### Change in volume per atom and substitution energy, computed for point defects in crystals that contain oxygen

Listed here are 13 point defects in crystals that contain oxygen with their change in volume per atom and substitution energy. The values come from calculations with r2SCAN, run in VASP 6.6.1.

| crystal | crystal structure | defect | change in volume (%) | substitution energy (eV) |
|---|---|---|---|---|
| BaWO4 | I4_1/a | Ca-doped, cell of 24 atoms | -5.6 | 0.6 |
| Hf3SnO8 | Immm | Al-doped, cell of 24 atoms | -2.8 | 5.2 |
| TiNbIr2O8 | Cmmm | N-doped, cell of 24 atoms | 0.4 | 2.7 |
| Fe3O4 | Fd-3m | Cu-doped, cell of 28 atoms | 0.7 | 1.7 |
| Sr2MnO4 | I4/mmm | Fe-doped, cell of 28 atoms | 0.8 | 2.0 |
| WO3 | P6/mmm | Ag-doped, cell of 24 atoms | 0.9 | 13.5 |
| RuO2 | P4_2/mnm | F-doped, cell of 24 atoms | 1.0 | -0.7 |
| YScO3 | R32 | F-doped, cell of 30 atoms | 1.1 | 1.5 |
| HfWO4 | Cmmm | In-doped, cell of 24 atoms | 1.5 | -2.2 |
| Ir3RuO8 | Cmmm | In-doped, cell of 24 atoms | 2.4 | -1.3 |
| BaSrTi2O6 | Amm2 | Zr-doped, cell of 30 atoms | 2.8 | -0.6 |
| AlGa2InO6 | R3 | Cd-doped, cell of 40 atoms | 2.8 | 7.6 |
| ZnAl2O4 | spinel | Ge-doped, cell of 28 atoms | 2.8 | 6.6 |

Across these crystals, substitution energies and changes in volume per atom vary without evident connection. In this set the substitution energy is highest for Ag-doped WO3 (13.5 eV) and lowest for In-doped HfWO4 (-2.2 eV). The defects are neutral, and their energies are for atoms exchanged with the pure elements.